Point defects in crystals that contain silicon compared by substitution energy and change in volume per atom

Here we collect the substitution energy and change in volume per atom of 8 point defects in crystals that contain silicon. Every value was calculated with LDA, using CP2K 2026.2.

```json
[
  {"crystal": "ZnCu2SiTe4", "crystal structure": "I-42m", "defect": "Sn-doped, cell of 32 atoms", "substitution energy (eV)": 1.471, "change in volume (%)": -0.1},
  {"crystal": "CoNi3Si8", "crystal structure": "Cmmm", "defect": "Ge-doped, cell of 24 atoms", "substitution energy (eV)": 0.698, "change in volume (%)": 1.1},
  {"crystal": "SiPCl", "crystal structure": "Cc", "defect": "Se-doped, cell of 30 atoms", "substitution energy (eV)": 0.660, "change in volume (%)": -3.5},
  {"crystal": "Si4Ge3", "crystal structure": "Imm2", "defect": "As-doped, cell of 28 atoms", "substitution energy (eV)": 0.499, "change in volume (%)": 0.3},
  {"crystal": "ZnSiP2", "crystal structure": "I-42d", "defect": "Ge-doped, cell of 32 atoms", "substitution energy (eV)": 0.438, "change in volume (%)": 0.6},
  {"crystal": "Si5Ge2", "crystal structure": "Imm2", "defect": "As-doped, cell of 28 atoms", "substitution energy (eV)": 0.432, "change in volume (%)": -0.2},
  {"crystal": "Si2Ge", "crystal structure": "P3m1", "defect": "P-doped, cell of 24 atoms", "substitution energy (eV)": 0.221, "change in volume (%)": -0.9},
  {"crystal": "SiC", "crystal structure": "Cm", "defect": "N-doped, cell of 30 atoms", "substitution energy (eV)": -1.576, "change in volume (%)": 2.5}
]
```

Of all the crystals in the table, Sn-doped ZnCu2SiTe4 has the highest substitution energy at 1.471 eV, while N-doped SiC has the lowest substitution energy at -1.576 eV. For these crystals, the change in volume per atom and the substitution energy appear to vary independently of each other. Each defect is neutral, and its energy assumes that atoms are exchanged with the pure elements.